## Arsenic-doped crystals: change in volume per atom and distance to the site's neighbours

I calculated the change in volume per atom and distance to the site's neighbours for 13 arsenic-doped crystals with PBEsol, using the unnamed code, and put the results in the table below.

```json
[
  {"crystal": "NiO", "crystal structure": "R-3m", "defect": "As-doped, cell of 28 atoms", "change in volume (%)": 4.53, "mean distance to neighbours (Å)": 2.237},
  {"crystal": "Ag2HgSiSe2S2", "crystal structure": "C2", "defect": "As-doped, cell of 32 atoms", "change in volume (%)": -0.44, "mean distance to neighbours (Å)": 2.353},
  {"crystal": "Ba2CuHgS4", "crystal structure": "P4/mmm", "defect": "As-doped, cell of 32 atoms", "change in volume (%)": -0.83, "mean distance to neighbours (Å)": 2.424},
  {"crystal": "Si7Sn", "crystal structure": "P3m1", "defect": "As-doped, cell of 32 atoms", "change in volume (%)": 0.41, "mean distance to neighbours (Å)": 2.455},
  {"crystal": "HfN", "crystal structure": "rock salt", "defect": "As-doped, cell of 54 atoms", "change in volume (%)": 2.46, "mean distance to neighbours (Å)": 2.455},
  {"crystal": "MnHg2S3", "crystal structure": "I-4m2", "defect": "As-doped, cell of 24 atoms", "change in volume (%)": -0.12, "mean distance to neighbours (Å)": 2.477},
  {"crystal": "Ga2Ag2Te3S", "crystal structure": "C2", "defect": "As-doped, cell of 32 atoms", "change in volume (%)": -1.56, "mean distance to neighbours (Å)": 2.492},
  {"crystal": "Cu2ZnSnSe4", "crystal structure": "I-4", "defect": "As-doped, cell of 40 atoms", "change in volume (%)": -0.48, "mean distance to neighbours (Å)": 2.544},
  {"crystal": "Si2Ge3Sn", "crystal structure": "I-4m2", "defect": "As-doped, +1% biaxial strain in the (001) plane, cell of 30 atoms", "change in volume (%)": 0.02, "mean distance to neighbours (Å)": 2.560},
  {"crystal": "CdS", "crystal structure": "wurtzite", "defect": "As-doped, cell of 48 atoms", "change in volume (%)": 0.47, "mean distance to neighbours (Å)": 2.565},
  {"crystal": "Ni2Pd2SiGe3", "crystal structure": "Pm", "defect": "As-doped, cell of 32 atoms", "change in volume (%)": 0.85, "mean distance to neighbours (Å)": 2.571},
  {"crystal": "SiGe2Sn", "crystal structure": "P-4m2", "defect": "As-doped, cell of 32 atoms", "change in volume (%)": 0.60, "mean distance to neighbours (Å)": 2.572},
  {"crystal": "Pb3SeS2", "crystal structure": "P-1", "defect": "As-doped, cell of 36 atoms", "change in volume (%)": -0.42, "mean distance to neighbours (Å)": 2.944}
]
```

As-doped NiO has the largest change in volume per atom in the table (4.53 %), and As-doped Ga2Ag2Te3S has the smallest change in volume per atom (−1.56 %). Comparing the distance to the site's neighbours with the change in volume per atom across the table, there is no clear pattern.

Compare As-doped HfN (distance to the site's neighbours 2.455 Å, change in volume per atom 2.46 %) with As-doped MnHg2S3 (distance to the site's neighbours 2.477 Å, change in volume per atom −0.12 %): close in the first, clearly apart in the second. For the 6 crystals that contain sulfur, the mean change in volume per atom is −0.48 %. For all the others it is 1.20 %.